## Crystals of two elements and their elastic constant C44, Poisson's ratio, shear modulus and formation energy

The table below lists the elastic constant C44, Poisson's ratio, shear modulus and formation energy of 8 crystals of two elements, calculated with rSCAN in VASP.

```
crystal  structure  C44 (GPa)  Poisson's ratio  shear modulus (GPa)  formation energy (eV/atom)
MgO      rock salt      160.6           0.1810               140.11                      -3.061
BaS      rock salt       19.4           0.2509                26.50                      -2.409
BaTe     rock salt       12.2           0.2510                17.99                      -2.089
HfN      rock salt      131.1           0.2543               172.62                      -2.011
AlN       wurtzite      125.3           0.2396               134.81                      -1.712
VN       rock salt      140.0           0.2809               176.19                      -1.185
InN       wurtzite       54.9           0.3158                60.09                      -0.125
Si2Ge     I4_1/amd       78.5           0.2049                65.69                       0.020
```

For shear modulus, the extremes are VN with 176.19 GPa and BaTe with 17.99 GPa. In general, a higher shear modulus goes with a higher elastic constant C44 in this table, though not in every case. This does not hold for HfN and MgO. The shear modulus of HfN is higher (172.62 GPa against 140.11 GPa), while its elastic constant C44 is lower (131.1 GPa against 160.6 GPa). Split by whether they contain nitrogen, the crystals give mean values of shear modulus of 135.93 GPa for the 4 that do and 62.57 GPa for those that do not.